Net spin moment per atom, degree of spin polarisation near the Fermi level and volume per atom for a set of crystals that contain germanium

For 7 crystals that contain germanium we calculated the net spin moment per atom, degree of spin polarisation near the Fermi level and volume per atom with PBEsol, running VASP 6.6.1, and the results are summarised below.

```
crystal,structure,net moment per atom (μB),degree of spin polarisation (%),volume per atom (Å³)
CdCuSiGeO6,R3,0.1,99,10.135
Co2SiGe,Pmma,0.2,56,11.738
VGe2Pb,P4/mmm,0.4,1,23.042
Mn3Ni3Ge2,R-3m,0.7,16,11.312
NdFeCoGe2,I-4m2,0.7,63,16.011
SrZrFe4Ge4,C2/m,0.7,5,15.963
GdAgGe,P-62m,2.3,4,20.334
```

The degree of spin polarisation near the Fermi level generally runs against the volume per atom: where one is larger, the other is usually lower. The tendency does not hold for NdFeCoGe2 against Mn3Ni3Ge2: the volume per atom is larger for NdFeCoGe2 (16.011 Å³ against 11.312 Å³), whereas its degree of spin polarisation near the Fermi level is higher (63 % against 16 %). NdFeCoGe2 and SrZrFe4Ge4 are close in volume per atom, 16.011 Å³ against 15.963 Å³, but not in degree of spin polarisation near the Fermi level, 63 % against 5 %. At the top end, VGe2Pb reaches a volume per atom of 23.042 Å³, and at the bottom end CdCuSiGeO6 has 10.135 Å³.